Below are the mean nearest-neighbour distance and surface energy of 11 films with (110) faces that contain selenium, all calculated in UPET at the PET-OMat-S level.

```
crystal        crystal structure    film  mean nearest-neighbour distance (Å)  surface energy (J/m²)
BeSe(110)            zinc blende   9.2 Å                                 2.20                    0.5
Ga2SeS(110)               Pmn2_1  10.4 Å                                 2.36                    0.4
AlCuSe2(110)               I-42d   7.9 Å                                 2.37                    0.4
TaNbSe8(110)                P422  12.5 Å                                 2.53                    0.0
Cd3SeS2(110)              Cmc2_1  18.8 Å                                 2.57                    0.3
Sn2SeS3(110)                Imm2  10.5 Å                                 2.58                    0.3
CdSe(110)            zinc blende   6.6 Å                                 2.64                    0.3
GeSnSe2(110)              Cmc2_1   4.2 Å                                 2.64                    0.1
AlGeAsSe(110)             P4/mmm  13.7 Å                                 2.64                    0.2
TeSe(110)                 P4/mmm  14.3 Å                                 2.76                    0.1
Sn4PbSe5(110)             I4/mmm   9.0 Å                                 2.94                    0.2
```

In most pairs of crystals, the one with the higher surface energy has the smaller mean nearest-neighbour distance. The trend fails for CdSe(110) against TaNbSe8(110). With the higher surface energy (0.3 J/m² against 0.0 J/m²), CdSe(110) has the larger mean nearest-neighbour distance (2.64 Å against 2.53 Å). The mean nearest-neighbour distance is largest for Sn4PbSe5(110), at 2.94 Å, and smallest for BeSe(110), at 2.20 Å.